### Table of mean nearest-neighbour distance, Young's modulus and bulk modulus for crystals that contain oxygen

The mean nearest-neighbour distance, Young's modulus and bulk modulus shown for these 13 crystals that contain oxygen come from SevenNet-l3i5 calculations run in SevenNet.

| crystal | mean nearest-neighbour distance (Å) | Young's modulus (GPa) | bulk modulus (GPa) |
|---|---|---|---|
| TiNbV2O8 (Pmmm) | 1.98 | 142 | 224.47 |
| Sc2Zr2O7 (Fd-3m) | 2.13 | 185 | 158.77 |
| AlGa3Ag4O8 (R-3m) | 2.01 | 125 | 142.37 |
| Zn3CdO4 (Cm) | 2.03 | 86 | 119.35 |
| SrRu2PbO6 (Imm2) | 2.11 | 123 | 167.02 |
| ZrO2 (Pca2_1) | 2.10 | 233 | 192.35 |
| AlInCu2O4 (P-3m1) | 1.91 | 130 | 147.55 |
| TiWO4 (Pc) | 1.97 | 168 | 149.55 |
| Rb3KNiHgO4 (Amm2) | 2.25 | 33 | 25.88 |
| LaScAl2O6 (Fm-3m) | 2.02 | 288 | 205.14 |
| NaLaIrO4 (I4mm) | 2.09 | 112 | 128.21 |
| HfGa2Cu2SnO8 (Imm2) | 2.03 | 75 | 153.10 |
| LiTaO3 (P4/mbm) | 2.07 | 239 | 147.63 |

Rb3KNiHgO4 has the largest mean nearest-neighbour distance in the table (2.25 Å). The smallest belongs to AlInCu2O4 (1.91 Å). The mean nearest-neighbour distance and the Young's modulus vary here without a clear connection. The mean nearest-neighbour distance hardly separates LaScAl2O6 from HfGa2Cu2SnO8 (2.02 Å against 2.03 Å), while the Young's modulus does (288 GPa against 75 GPa).